For 9 crystals of space group R3m, the table gives the band gap, formation energy and volume per atom as calculated with r2SCAN+D3(BJ)-ATM in the unnamed plane-wave code.

| crystal | band gap (eV) | formation energy (eV/atom) | volume per atom (Å³) |
|---|---|---|---|
| Al2InBSb4 | 0.000 | 0.0844 | 27.7 |
| Ga2TeSe | 0.923 | -0.5215 | 27.7 |
| Zn5Te4Se | 1.205 | -0.5827 | 27.0 |
| MoTeSe | 0.862 | -0.5049 | 23.1 |
| Zr2AuIrSn2 | 1.292 | -0.8590 | 21.8 |
| Al2InBAs4 | 0.000 | -0.2046 | 21.8 |
| Al2InBP4 | 0.531 | -0.3114 | 19.4 |
| WS2 | 1.202 | -0.9972 | 18.2 |
| Al2PN | 0.000 | -0.8109 | 14.9 |

For the 4 crystals that contain aluminium, the band gap averages 0.133 eV. The other crystals average 1.097 eV. On the whole, the formation energy is lower where the band gap is larger. Compare MoTeSe with Al2PN. The band gap of MoTeSe is larger (0.862 eV against 0.000 eV), while its formation energy is higher (-0.5049 eV/atom against -0.8109 eV/atom).